### Lattice parameter b, density and Debye temperature of crystals of space group Pm that contain nitrogen

The table below holds lattice parameter b, density and Debye temperature for 8 crystals of space group Pm that contain nitrogen. All values were calculated with SevenNet-0 using SevenNet.

```
crystal,b (Å),density (g/cm³),elastic Debye temperature (K)
GeSn2N4,3.349,5.52,344.7
La2C2BrN4Cl,4.055,4.69,309.8
Si2Ge3SnN8,3.092,4.74,535.6
Al5B3N8,2.929,3.29,913.0
HfSi5N8,3.005,4.39,559.7
Hf2GeN4,3.385,7.72,321.1
Hf5GeN8,3.495,8.34,305.8
Si2GeSn3N8,3.193,5.09,409.7
```

Of all entries, Al5B3N8 has the highest Debye temperature and Hf5GeN8 the lowest (913.0 K and 305.8 K). In most rows a higher Debye temperature goes with a smaller lattice parameter b. Counterexample: Debye temperature of La2C2BrN4Cl is higher than that of Hf5GeN8 (309.8 K, 305.8 K), yet the lattice parameter b of La2C2BrN4Cl is larger (4.055 Å, 3.495 Å). Mean Debye temperature: 383.4 K for the 5 crystals that contain germanium, 594.2 K for the others.